# Density and volume per atom of crystals that contain oxygen from calculation

Using VASP 6.6.1 with optB88-vdW, we calculated the density and volume per atom of 8 crystals that contain oxygen, and the results are collected in the table. Unlike the other columns, the mean atomic mass comes directly from the formula, not from calculation.

```
crystal,density (g/cm³),mean atomic mass (u),volume per atom (Å³)
RhO2 (fluorite),7.6,44.97,9.8
Al2O3 (R-3c),3.9,20.39,8.7
FePbO3 (cubic perovskite),9.0,62.21,11.5
Ag2O (Pn-3m),7.0,77.25,18.2
BiClO (P4/nmm),7.6,86.81,19.0
CdO (rock salt),7.9,64.20,13.5
TiO (P4/mmm),3.3,31.93,16.2
BPO4 (I-4),2.8,17.63,10.5
```

Across the table, mean atomic mass mostly increases along with volume per atom, so a larger volume per atom tends to mean a higher mean atomic mass. For TiO (volume per atom 16.2 Å³, mean atomic mass 31.93 u) and FePbO3 (volume per atom 11.5 Å³, mean atomic mass 62.21 u), the tendency fails: the larger volume per atom belongs to TiO, yet its mean atomic mass is lower. BiClO has the largest volume per atom in the table, at 19.0 Å³, and Al2O3 the smallest, at 8.7 Å³.